Here are density and volume per atom for 8 crystals that contain boron. The calculations used PBE and were carried out in VASP 6.6.1. The mean atomic mass is derived from the formula, not from the calculations. With PBE, calculated volumes are typically a bit above measured ones. The densities are a bit below.

| crystal | density (g/cm³) | mean atomic mass (u) | volume per atom (Å³) |
|---|---|---|---|
| BO (Fmm2) | 2.54 | 13.4 | 8.77 |
| CaB3C3 (P4/mmm) | 2.77 | 15.5 | 9.28 |
| Al2BP3 (P4/mmm) | 3.29 | 26.3 | 13.27 |
| Sc3B2P (P6/mmm) | 2.90 | 31.2 | 17.86 |
| WSiB4 (P4/mmm) | 7.46 | 42.5 | 9.47 |
| B3As4 (P-43m) | 5.04 | 47.4 | 15.62 |
| InBSe2 (P-3m1) | 6.02 | 70.9 | 19.55 |
| TbOsB (P4/mmm) | 12.50 | 120.0 | 15.94 |

A higher mean atomic mass tends to go with a higher density. Sc3B2P and Al2BP3 run against this tendency. The mean atomic mass of Sc3B2P is higher, at 31.2 u against 26.3 u. Yet its density is lower, at 2.90 g/cm³ against 3.29 g/cm³.

Of the two, Sc3B2P has heavier atoms. It is still the less dense crystal. Its atoms take up more room, at 17.86 Å³ per atom against 13.27 Å³ for Al2BP3. Density is mean atomic mass divided by volume per atom, so this explains the difference. The density ranges from 2.54 g/cm³ for BO to 12.50 g/cm³ for TbOsB.